# Crystals of space group P-43n that contain oxygen: lattice parameter a, formation energy and maximum zone-centre phonon frequency without LO shift

We look at the lattice parameter a, formation energy and maximum zone-centre phonon frequency without LO shift of 6 crystals of space group P-43n that contain oxygen. The numbers are calculated, not measured. The method is MACE-MPA-0, and the program is MACE. The mean atomic mass is not a calculated result. It follows directly from the formula.

\begin{tabular}{lrrrr}
\hline
crystal & mean atomic mass (u) & a (Å) & formation energy (eV/atom) & max. phonon at Γ, no LO shift (cm⁻¹) \\
\hline
Au3SbO4 & 97.08 & 6.3497 & -0.290 & 538.81 \\
Ag3NO4 & 50.20 & 5.9173 & -0.135 & 677.19 \\
Ag3AsO4 & 57.82 & 6.2558 & -0.755 & 701.28 \\
K3SbO4 & 37.88 & 7.0328 & -1.704 & 705.91 \\
Na3SbO4 & 31.84 & 6.2965 & -1.689 & 716.25 \\
Ag3PO4 & 52.32 & 6.1250 & -1.206 & 904.75 \\
\hline
\end{tabular}

Look at the formation energy and the maximum zone-centre phonon frequency without LO shift side by side. Where the formation energy is higher, the maximum zone-centre phonon frequency without LO shift is mostly lower. One exception is Ag3PO4 against K3SbO4. Ag3PO4 has the higher formation energy (-1.206 eV/atom against -1.704 eV/atom). Yet its maximum zone-centre phonon frequency without LO shift is higher: 904.75 cm⁻¹ against 705.91 cm⁻¹. The highest maximum zone-centre phonon frequency without LO shift in the table is that of Ag3PO4. The lowest is that of Au3SbO4. Consider the 3 crystals that contain antimony. Their maximum zone-centre phonon frequency without LO shift averages 653.66 cm⁻¹. For all other crystals, the average is 761.07 cm⁻¹. The series Ag3NO4 677.19 cm⁻¹, Ag3PO4 904.75 cm⁻¹, Ag3AsO4 701.28 cm⁻¹ replaces one element by the next one down its group. The maximum zone-centre phonon frequency without LO shift shows no steady trend along it.